Calculated Poisson's ratio, density and bulk modulus of crystals that contain sulfur

For 13 crystals that contain sulfur, the table lists Poisson's ratio, density and bulk modulus. These are calculated values, obtained with PET-OMAD-S in UPET. Just to be clear, the mean atomic masses are not computed results but are simply derived from the formulae.

```
crystal	Poisson's ratio	density (g/cm³)	mean atomic mass (u)	bulk modulus (GPa)
Cd3Pb9Te6Se4S2 (C2/m)	0.32	8.06	139.48	47
PdSeS (P2_13)	0.41	6.67	72.48	95
Zn3Hg3TeSe2S3 (P31m)	0.35	6.63	98.30	57
In3Te2S (P-3m1)	0.35	6.58	105.29	50
Ga2TeS (P4/mmm)	0.32	5.84	74.78	63
GaCuSeS (Cc)	0.32	5.12	61.08	74
MgZn5Te3S3 (P31m)	0.32	4.76	69.18	54
Sr3PbS4 (Pm-3m)	0.26	4.70	74.79	52
Zn3CuS4 (P-43m)	0.36	4.32	48.49	78
Y2CdS4 (I-42d)	0.24	4.22	59.78	42
ZnAl4As4S (R3m)	0.28	3.77	50.51	68
Mg5TeSeS3 (Cm)	0.23	3.58	42.43	64
SrCa3S4 (Pm-3m)	0.23	2.97	42.01	57
```

If you compare two crystals, the one with the higher Poisson's ratio usually has the higher density as well. Zn3CuS4 goes against this: its Poisson's ratio is higher than that of Cd3Pb9Te6Se4S2 (0.36 against 0.32), yet its density is lower (4.32 g/cm³ against 8.06 g/cm³).